For 10 crystals of space group Cm, the minimum direct gaps were calculated with G0W0@PBE using ABINIT. The results are collected in the following table. The geometries were not relaxed in these calculations but taken from an earlier relaxation with PBEsol. The column for mean atomic mass requires no calculation of the kind described above. It is determined by the formula.

| crystal | minimum direct gap (eV) | mean atomic mass (u) |
|---|---|---|
| CsSrCl3 | 7.8 | 65 |
| CsGeI2Br | 1.3 | 108 |
| SiGe | 1.5 | 50 |
| RbGeI2Br | 1.3 | 98 |
| Al3SbAsP | 1.5 | 51 |
| TlGeI2Br | 1.3 | 122 |
| Ga3SbAsP | 0.9 | 73 |
| AlIn2AsP2 | 1.6 | 66 |
| Al2InAs2P | 1.9 | 58 |
| ZrWMoO8 | 4.5 | 45 |

The largest minimum direct gap in the table belongs to CsSrCl3, at 7.8 eV. The smallest belongs to Ga3SbAsP, at 0.9 eV. A higher mean atomic mass generally goes together with a smaller minimum direct gap in this table.

CsSrCl3 and SiGe run against this tendency. CsSrCl3 has the higher mean atomic mass of the two (65 u against 50 u), yet its minimum direct gap is larger (7.8 eV against 1.5 eV). With values of 65 u and 66 u, CsSrCl3 and AlIn2AsP2 hardly differ in mean atomic mass. Their minimum direct gap, however, is 7.8 eV and 1.6 eV respectively.